Table of band gap, electron affinity and ionisation energy: single layers

The table lists 9 single layers with their band gap, electron affinity and ionisation energy, all calculated with LDA in VASP. Before these calculations, the structures had been relaxed with PBEsol.

<table>
<tr><th>crystal</th><th>band gap (eV)</th><th>electron affinity (eV)</th><th>ionisation energy (eV)</th></tr>
<tr><td>InCl3</td><td>3.85</td><td>4.453</td><td>8.303</td></tr>
<tr><td>ZrSnS4</td><td>0.15</td><td>6.524</td><td>6.669</td></tr>
<tr><td>NbReMo2S8</td><td>1.62</td><td>4.495</td><td>6.117</td></tr>
<tr><td>ZrPtS4</td><td>0.68</td><td>5.420</td><td>6.099</td></tr>
<tr><td>Zr3HfSe6S2</td><td>0.32</td><td>5.497</td><td>5.816</td></tr>
<tr><td>WSeS</td><td>1.70</td><td>3.907</td><td>5.611</td></tr>
<tr><td>ScBiTe2Se</td><td>0.65</td><td>4.941</td><td>5.590</td></tr>
<tr><td>CuSbBr4</td><td>0.57</td><td>4.527</td><td>5.097</td></tr>
<tr><td>ZnBiSbTe4</td><td>0.32</td><td>4.644</td><td>4.968</td></tr>
</table>

In most cases a crystal whose electron affinity is larger than another's has a band gap that is smaller. One case against the tendency: ZrPtS4 has an electron affinity of 5.420 eV and CuSbBr4 one of 4.527 eV, but the band gap of ZrPtS4 (0.68 eV) is larger than that of CuSbBr4 (0.57 eV). Split by whether they contain zirconium, the crystals give mean band gaps of 0.38 eV (the 3 that do) and 1.45 eV (the rest).